**Crystals that contain boron: mean nearest-neighbour distances**

Calculated here with PET-OMAD-S in UPET 0.3.1: mean nearest-neighbour distances of 14 crystals that contain boron, one row per crystal. The column for mean atomic mass is fixed by each formula and was not calculated.

| crystal | mean nearest-neighbour distance (Å) | mean atomic mass (u) |
|---|---|---|
| B3P2C6N (P1) | 1.6363 | 15.04 |
| Mg3TiB8 (P6/mmm) | 1.9917 | 17.27 |
| YScB2N4 (P4/mmm) | 1.8691 | 26.44 |
| Zr2NbB6 (R-3m) | 2.0282 | 37.80 |
| Y2GaBN4 (P3m1) | 1.9101 | 39.30 |
| B4Sb2AsP (R3m) | 2.0696 | 49.08 |
| Lu2YB6 (R-3m) | 2.1047 | 55.97 |
| B5Sb4As (R3m) | 2.1981 | 61.60 |
| BSb (wurtzite) | 2.2581 | 66.28 |
| AlB3Sb4 (P-43m) | 2.3495 | 68.31 |
| ScAl2BSb4 (P3m1) | 2.5289 | 74.60 |
| LaRu3B2 (P6/mmm) | 2.3233 | 77.29 |
| TlBAsP (R3m) | 2.1480 | 80.27 |
| TaW3Mo2B2P2 (Pm) | 2.3166 | 100.79 |

At the top of the range sits ScAl2BSb4, with a mean nearest-neighbour distance of 2.5289 Å. B3P2C6N is at the bottom with 1.6363 Å. Sorting by mean atomic mass roughly sorts by mean nearest-neighbour distance as well, with a higher mean atomic mass usually meaning a larger mean nearest-neighbour distance. Not every pair follows the tendency. The mean atomic mass of TlBAsP is higher than that of AlB3Sb4 (80.27 u versus 68.31 u), while its mean nearest-neighbour distance of 2.1480 Å is smaller than the 2.3495 Å of AlB3Sb4. Also off the trend are TaW3Mo2B2P2 and ScAl2BSb4. The mean atomic mass of TaW3Mo2B2P2 is higher (100.79 u against 74.60 u), while its mean nearest-neighbour distance is smaller than that of ScAl2BSb4 (2.3166 Å against 2.5289 Å).